## The band gaps of crystals that contain sulfur

Using GPAW at the PBEsol+SOC level, the band gaps were worked out for 10 crystals that contain sulfur, as the table shows. All crystal structures had been relaxed beforehand using PBEsol. The average atomic mass came from the formula alone, not from the calculations.

```
crystal            band gap (eV)  mean atomic mass (u)
NiPtS2 (Pmmm)              0.000                    79
PtGe3S4 (Pmmm)             0.000                    68
Cd2SeS (R-3m)              0.000                    84
Cd2SeS (P4/mmm)            0.000                    84
SnS (rock salt)            0.196                    75
SnS (wurtzite)             0.518                    75
ZnCd3Se2S2 (Cmm2)          0.748                    78
ZnCd3S4 (P-43m)            1.174                    66
CaMg2CdS4 (Cm)             2.447                    41
BeS (zinc blende)          2.870                    21
```

Where the band gap was larger, the mean atomic mass was usually lower. A counterexample came from ZnCd3Se2S2 and PtGe3S4: with 0.748 eV the band gap of ZnCd3Se2S2 was larger than the 0.000 eV of PtGe3S4, but its mean atomic mass of 78 u was higher than 68 u.